Below are the lattice parameter b and minimum optical phonon frequency of 6 crystals of space group C222 that contain arsenic. They come from GFN1-xTB calculations in tblite 0.8.0.

```
crystal        b (Å)  min. optical phonon at Γ (cm⁻¹)
In3AsP2      17.9974                               39
In6AsP5      17.9523                               44
Al6SbAsP4    16.7381                               57
AlGa5As6     17.2115                               59
Al4Ga2As4PN  16.1044                               59
Al6AsP5      16.6570                               94
```

Minimum optical phonon frequency and lattice parameter b mostly run in opposite directions. A higher minimum optical phonon frequency usually comes with a smaller lattice parameter b. AlGa5As6 and Al6SbAsP4 go against this trend. The minimum optical phonon frequency of AlGa5As6 is higher (59 cm⁻¹ against 57 cm⁻¹). Yet its lattice parameter b is larger: 17.2115 Å against 16.7381 Å. The minimum optical phonon frequency is highest for Al6AsP5, at 94 cm⁻¹, and lowest for In3AsP2, at 39 cm⁻¹.